**Summary of density, minimum optical phonon frequency and bulk modulus for crystals of two elements**

All values in the table are calculated. They cover the density, minimum optical phonon frequency and bulk modulus of 13 crystals of two elements and come from r2SCAN runs in VASP.

| crystal | density (g/cm³) | min. optical phonon at Γ (cm⁻¹) | bulk modulus (GPa) |
|---|---|---|---|
| BaSi2 (P4_132) | 4.205 | 58.7 | 57.19 |
| LaPd3 (Cu3Au type) | 10.248 | 96.0 | 119.61 |
| Cu2O (Pn-3m) | 6.160 | 86.8 | 127.97 |
| CoSi2 (fluorite) | 5.097 | 339.3 | 198.76 |
| PdSe (NiAs type) | 8.355 | 84.5 | 120.19 |
| VMo (Cmmm) | 8.438 | 240.8 | 234.39 |
| VGa (P4/mmm) | 7.294 | 180.9 | 163.09 |
| Sr3As2 (R-3c) | 3.671 | 72.1 | 33.76 |
| ZrIr3 (Cu3Au type) | 17.856 | 138.4 | 290.89 |
| CaGa2 (cubic Laves) | 4.878 | 99.5 | 57.17 |
| ZrMo2 (cubic Laves) | 8.568 | 171.5 | 197.16 |
| Si3Pb (Fmm2) | 4.709 | 85.3 | 63.05 |
| LuGa3 (Cu3Au type) | 8.796 | 89.0 | 82.40 |

Crystals with a higher bulk modulus tend to have a higher minimum optical phonon frequency as well. One exception is PdSe, whose bulk modulus of 120.19 GPa is higher than the 57.17 GPa of CaGa2, whilst its minimum optical phonon frequency, 84.5 cm⁻¹, is lower than 99.5 cm⁻¹. Although their bulk moduli are close, at 198.76 GPa for CoSi2 and 197.16 GPa for ZrMo2, the minimum optical phonon frequencies differ clearly: 339.3 cm⁻¹ against 171.5 cm⁻¹. At the top end, CoSi2 reaches a minimum optical phonon frequency of 339.3 cm⁻¹, and at the bottom end BaSi2 has 58.7 cm⁻¹.